We calculate the elastic constant C44, volume per atom, elastic constant C11 and Debye temperature of 8 crystals that contain sulfur with PBEsol, using VASP 6.6.1, and collect the results below.

```
crystal            C44 (GPa)  volume per atom (Å³)  C11 (GPa)  elastic Debye temperature (K)
CoSbS (P2_13)          80.02                 15.88     290.28                         463.88
AlCuS2 (I-42d)         49.58                 18.07     119.69                         404.31
KMnCuS2 (I-4m2)        12.51                 19.75      92.90                         282.88
Mg3Ag2S4 (P-43m)       18.68                 21.76      78.02                         263.52
CeS (rock salt)        28.70                 21.94     272.04                         344.30
Sn6SeS5 (P-3m1)        52.09                 24.05     103.21                         281.36
Mg6TeS5 (P3m1)         12.58                 24.10      77.99                         294.36
SnPb4Se3S2 (R-3m)      49.80                 26.89      96.44                         223.84
```

Crystals with a larger volume per atom mostly have a lower Debye temperature. One exception is Mg6TeS5 compared with Mg3Ag2S4. Its volume per atom is larger (24.10 Å³ against 21.76 Å³), while its Debye temperature is higher (294.36 K against 263.52 K). SnPb4Se3S2 has the largest volume per atom in the table, at 26.89 Å³, and CoSbS the smallest, at 15.88 Å³.